**Calculated mean nearest-neighbour distance and formation energy of crystals that contain silicon**

The table below lists the mean nearest-neighbour distance and formation energy of 9 crystals that contain silicon, calculated with SevenNet-0 in SevenNet. The mean atomic mass listed in the table is not a result of the calculations but follows directly from the chemical formula.

| crystal | mean nearest-neighbour distance (Å) | formation energy (eV/atom) | mean atomic mass (u) |
|---|---|---|---|
| Mg2SiGeN4 (Pc) | 1.87 | −0.9156 | 26 |
| Nb2Si2C3 (I4/mmm) | 2.16 | 0.2505 | 40 |
| CoNiW8Si2 (P422) | 2.52 | −0.1657 | 137 |
| NiRu3Si8 (Pm-3m) | 2.42 | −0.3830 | 49 |
| MgCdSiGeO6 (R3) | 1.90 | −1.9653 | 33 |
| SiGe11 (Cm) | 2.47 | −0.0050 | 69 |
| SiSnPbC (Cm) | 2.29 | 0.5056 | 92 |
| TiSiO4 (P4_122) | 1.69 | −2.9363 | 23 |
| Li2SiO3 (Cmc2_1) | 1.74 | −2.5626 | 15 |

- Crystals with a higher mean atomic mass tend to have a larger mean nearest-neighbour distance as well, although the relation is not strict.
- The tendency does not hold for SiSnPbC and NiRu3Si8. The mean atomic mass is 92 u for SiSnPbC and 49 u for NiRu3Si8, but the mean nearest-neighbour distance of SiSnPbC, 2.29 Å, is smaller than the 2.42 Å of NiRu3Si8.
- The largest mean nearest-neighbour distance in the table belongs to CoNiW8Si2, at 2.52 Å, while the smallest is that of TiSiO4, at 1.69 Å.